The table lists the elastic constant C33 and Young's modulus of 11 crystals of space group P4/mmm that contain nickel, calculated with r2SCAN in VASP 6.6.1.

```
crystal   C33 (GPa)  Young's modulus (GPa)
NiSi            267                   81.0
K2NiCl4          28                   24.6
NiPt2Sn         304                  208.7
NiIr            364                  366.3
NiPd2Sn         250                  182.1
CoNi            347                  242.4
NiRu            354                  323.1
Al4Ni3Ag        206                  182.2
NiPt            297                  265.6
NiPd            236                  205.1
NiAu2Sn         167                   61.5
```

The elastic constant C33 and the Young's modulus broadly increase together across the table. An exception is NiSi. With a higher elastic constant C33 than Al4Ni3Ag (267 GPa and 206 GPa), it has the lower Young's modulus (81.0 GPa and 182.2 GPa). The elastic constant C33 ranges from 28 GPa for K2NiCl4 to 364 GPa for NiIr.